Band gap and density for a set of crystals of space group P3m1 that contain tin

The table below lists the band gap and density of 6 crystals of space group P3m1 that contain tin, all calculated with RPBE in GPAW 26.7.0.

| crystal | band gap (eV) | density (g/cm³) |
|---|---|---|
| MgSnTeSe | 0.597 | 4.050 |
| Si4GeSn | 0.263 | 3.523 |
| Si5Sn | 0.207 | 3.087 |
| SiSn3 | 0.000 | 4.829 |
| AuPd3SnBi | 0.000 | 11.991 |
| InAuPd3Sn | 0.000 | 11.465 |

As a general trend, a crystal with a larger band gap tends to have a lower density. The trend does not hold for MgSnTeSe and Si5Sn. Although the band gap of MgSnTeSe is larger (0.597 eV against 0.207 eV), its density of 4.050 g/cm³ is higher than the 3.087 g/cm³ of Si5Sn.